### How films with (11-20) faces that contain carbon compare in surface energy and mean nearest-neighbour distance

Here are 19 films with (11-20) faces that contain carbon, each with its surface energy and mean nearest-neighbour distance. The numbers come from calculations with SevenNet-l3i5, run in SevenNet 0.13.0.

| crystal | crystal structure | film | surface energy (J/m²) | mean nearest-neighbour distance (Å) |
|---|---|---|---|---|
| Zr2CS(11-20) | P6_3/mmc | 6.8 Å | 1.68 | 2.3275 |
| GeSn2C(11-20) | P3m1 | 7.9 Å | 0.44 | 2.3191 |
| TiTaAlC(11-20) | P-3m1 | 7.7 Å | 2.26 | 2.2577 |
| ZrHfCN(11-20) | P3m1 | 9.6 Å | 2.21 | 2.2042 |
| Nb3CN2(11-20) | P-6m2 | 9.0 Å | 2.53 | 2.1650 |
| ZrNbC2(11-20) | R-3m | 6.5 Å | 2.63 | 2.1552 |
| TiTaC2(11-20) | R-3m | 7.7 Å | 3.03 | 2.1406 |
| WC(11-20) | WC type | 8.8 Å | 4.94 | 2.1353 |
| TaMoC2(11-20) | P-6m2 | 8.8 Å | 2.83 | 2.1307 |
| Nb2C(11-20) | CdI2 type | 6.3 Å | 2.63 | 2.1028 |
| SiGe2C(11-20) | P3m1 | 7.2 Å | 0.70 | 2.0884 |
| Al2TeC(11-20) | R3m | 5.4 Å | 0.66 | 2.0637 |
| SnGeSiC(11-20) | R3m | 5.7 Å | 0.93 | 2.0512 |
| Si2GeC(11-20) | R3m | 5.2 Å | 0.77 | 2.0107 |
| Ti2VCN2(11-20) | P3m1 | 5.9 Å | 2.50 | 1.9425 |
| NbSiC2(11-20) | R3m | 9.6 Å | 1.64 | 1.9187 |
| TiSiC2(11-20) | R3m | 9.5 Å | 1.63 | 1.9009 |
| WSiC2(11-20) | P6_3mc | 4.7 Å | 2.71 | 1.8960 |
| SiC3(11-20) | R3m | 4.3 Å | 1.27 | 1.5438 |

Of all the crystals here, WC(11-20) has the highest surface energy, at 4.94 J/m². GeSn2C(11-20) has the lowest, at 0.44 J/m². The surface energy and the mean nearest-neighbour distance do not follow each other in any obvious way. Split the table in two. The 4 crystals that contain germanium average 0.71 J/m² in surface energy, and the remaining ones average 2.34 J/m².